Calculated formation energy and minimum direct gap for crystals that contain titanium

Below you find the formation energy and minimum direct gap of 9 crystals that contain titanium. None of these values were measured. They were calculated with PBEsol in Quantum ESPRESSO.

```
crystal                formation energy (eV/atom)  minimum direct gap (eV)
TiPdSi (half-Heusler)                       −0.70                      1.5
Ti4PdPt3Sn4 (P-43m)                         −0.80                      0.8
Ti2SN2 (Cmc2_1)                             −1.31                      1.4
Ti2Pb3O7 (I4/mmm)                           −2.15                      1.8
SrTiSnPbO6 (P4mm)                           −2.35                      2.6
BaSrTiSnO6 (P4mm)                           −2.77                      2.2
TiSi3O8 (P-4)                               −2.90                      4.5
Zr3Ti2O10 (C2/m)                            −3.25                      2.5
Hf3TiO8 (P-4m2)                             −3.43                      2.3
```

There is a tendency in the table. Crystals with a higher formation energy generally show a smaller minimum direct gap. It holds for most crystals, but not necessarily for all. Here is one exception. The formation energy of SrTiSnPbO6 is −2.35 eV/atom, and that of Hf3TiO8 is −3.43 eV/atom. So SrTiSnPbO6 has the higher formation energy. But the minimum direct gap of SrTiSnPbO6 is larger: 2.6 eV, compared with 2.3 eV for Hf3TiO8. Now split the table into two groups. 6 crystals contain oxygen. Their mean formation energy is −2.81 eV/atom. The remaining crystals have a mean formation energy of −0.94 eV/atom. Which crystal has the highest formation energy? The answer is TiPdSi, with −0.70 eV/atom. The lowest formation energy is found for Hf3TiO8, with −3.43 eV/atom.